## Crystals that contain cobalt: volume per atom, formation energy, shear modulus and bulk modulus

Listed below are 9 crystals that contain cobalt with their volume per atom, formation energy, shear modulus and bulk modulus, all calculated in SevenNet with SevenNet-0.

| crystal | structure | volume per atom (Å³) | formation energy (eV/atom) | shear modulus (GPa) | bulk modulus (GPa) |
|---|---|---|---|---|---|
| Co3Ru3WMo | P3m1 | 13.31 | -0.05 | 55.6 | 290.17 |
| Co3NiC2 | Pm | 9.27 | 0.05 | 57.0 | 271.03 |
| Co3NiIr2 | C2/m | 12.16 | 0.04 | 69.8 | 234.41 |
| Fe2CoPt3Rh2 | Pmm2 | 13.78 | -0.12 | 67.5 | 203.42 |
| Ta4CoRu | P4/mmm | 18.41 | 0.10 | 14.8 | 176.37 |
| Fe3Co4Pd4Pt | Pmm2 | 13.23 | 0.00 | 49.3 | 137.06 |
| MnFe2CoNi4 | Pmmm | 11.31 | 0.01 | 51.8 | 135.37 |
| Al6CoNiRu | P3m1 | 15.72 | -0.43 | 27.3 | 123.37 |
| Co4Se5S3 | R3 | 15.57 | -0.29 | 47.0 | 108.59 |

Crystals with a higher shear modulus tend to have a smaller volume per atom, though not in every case. Fe2CoPt3Rh2 has a higher shear modulus than MnFe2CoNi4 (67.5 GPa against 51.8 GPa). Its volume per atom, at 13.78 Å³, is nevertheless larger than the 11.31 Å³ of MnFe2CoNi4. Co3NiIr2 and Co3NiC2 form a further exception: Co3NiIr2 has the higher shear modulus (69.8 GPa against 57.0 GPa), yet its volume per atom is larger than that of Co3NiC2 (12.16 Å³ against 9.27 Å³). Averaged over the 3 crystals that contain ruthenium, the volume per atom is 15.81 Å³, against 12.55 Å³ for the rest. Of the crystals listed, Ta4CoRu has the largest volume per atom, at 18.41 Å³, and Co3NiC2 the smallest, at 9.27 Å³.